**Properties of crystals of three elements: electron–phonon coupling constant, phonon-limited resistivity at 300 K, volume per atom and electron mean free path at 300 K**

For each of 8 crystals of three elements, the table records the electron–phonon coupling constant, phonon-limited resistivity at 300 K, volume per atom and electron mean free path at 300 K as calculated with r2SCAN in the unnamed code.

| crystal | structure | electron–phonon coupling λ | resistivity from phonons at 300 K (μΩ cm) | volume per atom (Å³) | electron mean free path at 300 K (nm) |
|---|---|---|---|---|---|
| Y3Sb2S | P-3m1 | 0.32 | 39.9 | 26.850 | 7.50 |
| Zr2PdSb3 | P-4m2 | 0.52 | 39.5 | 22.541 | 5.51 |
| SrIrGe3 | I4mm | 0.42 | 27.8 | 20.253 | 8.14 |
| Mo2SiC | P-6m2 | 0.35 | 23.0 | 12.478 | 6.96 |
| GaMo2C | R3m | 0.43 | 18.6 | 13.141 | 6.36 |
| NiPtSi2 | Pmn2_1 | 0.31 | 15.9 | 13.586 | 9.90 |
| VMo2N3 | R32 | 0.64 | 15.6 | 9.565 | 4.83 |
| InCu4Pd | F-43m | 0.35 | 14.9 | 13.508 | 10.25 |

No crystal in the table exceeds the volume per atom of Y3Sb2S, which is 26.850 Å³, and none falls below that of VMo2N3, which is 9.565 Å³. Crystals with a higher phonon-limited resistivity at 300 K tend to have a larger volume per atom as well, although the relation is not strict. The tendency does not hold for Mo2SiC and NiPtSi2. With a phonon-limited resistivity at 300 K of 23.0 μΩ cm, Mo2SiC exceeds NiPtSi2 (15.9 μΩ cm), while its volume per atom of 12.478 Å³ is smaller than the 13.586 Å³ of NiPtSi2. Splitting the table gives a mean volume per atom of 11.728 Å³ for the 3 crystals that contain molybdenum and of 19.348 Å³ for all others.